For 11 crystals that contain zirconium, we calculated the shear modulus, formation energy and Debye temperature. The calculations used PBEsol and were carried out in GPAW. Unlike the other columns, the mean atomic mass is not a calculated value. It is read off the formula.

```
crystal    structure  shear modulus (GPa)  mean atomic mass (u)  formation energy (eV/atom)  elastic Debye temperature (K)
ZrIrSi3         I4mm                   35                    74                     −0.5862                            287
ZrTa3C4        Pm-3m                  227                    85                     −0.7520                            624
ZrSiTe        P4/nmm                   59                    82                     −0.8906                            357
ZrHfSi2S2       Imma                   94                    65                     −1.3028                            490
Zr2VN3        I4/mmm                  144                    46                     −1.6111                            678
ZrHf3N4        Pm-3m                  170                    85                     −1.9120                            544
Zr2HfN3       I4/mmm                  167                    67                     −1.9430                            608
BaZr2PbO6     P4/mmm                   87                    62                     −2.9384                            475
BaZr2PbO6       Pmm2                   72                    62                     −2.9573                            432
Sr2ZrTiO6       P4/m                  102                    41                     −3.2844                            619
ZrO2        I4_1/amd                   38                    41                     −3.5041                            390
```

Zr2VN3 has the highest Debye temperature in the table. The lowest belongs to ZrIrSi3. As a rule, the shear modulus is higher where the Debye temperature is higher. Compare Zr2VN3 with ZrHf3N4. The Debye temperature is 678 K for Zr2VN3 and 544 K for ZrHf3N4. The shear modulus is 144 GPa for Zr2VN3 and 170 GPa for ZrHf3N4. So Zr2VN3 has the higher Debye temperature but the lower shear modulus.